**Gap between filled and empty levels and maximum atomic spin moment for a set of point defects in crystals that contain germanium**

We ran DD-r2SCANH calculations in the unnamed plane-wave code for 7 point defects in crystals that contain germanium and report their gap between filled and empty levels and maximum atomic spin moment in the following table. We did not relax the structures with the same method: that step was done with r2SCAN.

```
crystal,crystal structure,defect,gap between filled and empty levels (eV),max. spin moment of an atom (μB)
GeS2,Fdd2,"In-doped, cell of 36 atoms",0.4,0.140
CdGeP2,I-42d,6.25% Si,0.5,0.262
GeSe2,I-42d,"Bi-doped, cell of 48 atoms",1.0,0.154
GeO2,Pbcn,"In-doped, cell of 24 atoms",1.1,0.328
MgGeP2,I-42d,"Sn-doped, cell of 32 atoms",1.1,0.241
CaTiGeO5,C2/c,"Ta-doped, cell of 32 atoms",1.7,0.608
Ge2N2O,Cmc2_1,"In-doped, cell of 40 atoms",1.8,0.660
```

The gap between filled and empty levels ranges from 0.4 eV for In-doped GeS2 to 1.8 eV for In-doped Ge2N2O. As a rule, the gap between filled and empty levels tends to be larger where the maximum atomic spin moment is larger. Against the tendency, the gap between filled and empty levels of CdGeP2 with 6.25% Si is smaller than that of Bi-doped GeSe2 (0.5 eV against 1.0 eV), even though CdGeP2 with 6.25% Si has the larger maximum atomic spin moment (0.262 μB against 0.154 μB). Splitting the table helps here: 3 crystals contain oxygen, with a mean gap between filled and empty levels of 1.5 eV, while the other crystals average 0.8 eV.